**Computed values of density, maximum zone-centre phonon frequency without LO shift and mean nearest-neighbour distance for elemental crystals**

For 9 elemental crystals, the density, maximum zone-centre phonon frequency without LO shift and mean nearest-neighbour distance were calculated with r2SCAN+D3(BJ), using GPAW. The results are given in the table below.

```
crystal       density (g/cm³)  max. phonon at Γ, no LO shift (cm⁻¹)  mean nearest-neighbour distance (Å)
C (diamond)              3.56                               1332.78                                 1.54
S (P3_121)               2.16                                483.36                                 2.07
Se (P3_121)              4.93                                231.68                                 2.39
Ge (diamond)             5.34                                303.24                                 2.45
As (R-3m)                5.76                                259.85                                 2.51
Sn (diamond)             5.67                                193.72                                 2.83
Te (P3_121)              6.27                                137.44                                 2.84
Cd (hcp)                 8.92                                 93.73                                 2.96
Tl (hcp)                11.66                                 90.23                                 3.38
```

Crystals with a higher density tend to have a larger mean nearest-neighbour distance as well. The tendency does not hold for every pair. For C, the density is higher than for S (3.56 g/cm³ and 2.16 g/cm³), but the mean nearest-neighbour distance is smaller (1.54 Å and 2.07 Å). The highest density in the table belongs to Tl, at 11.66 g/cm³, and the lowest to S, at 2.16 g/cm³.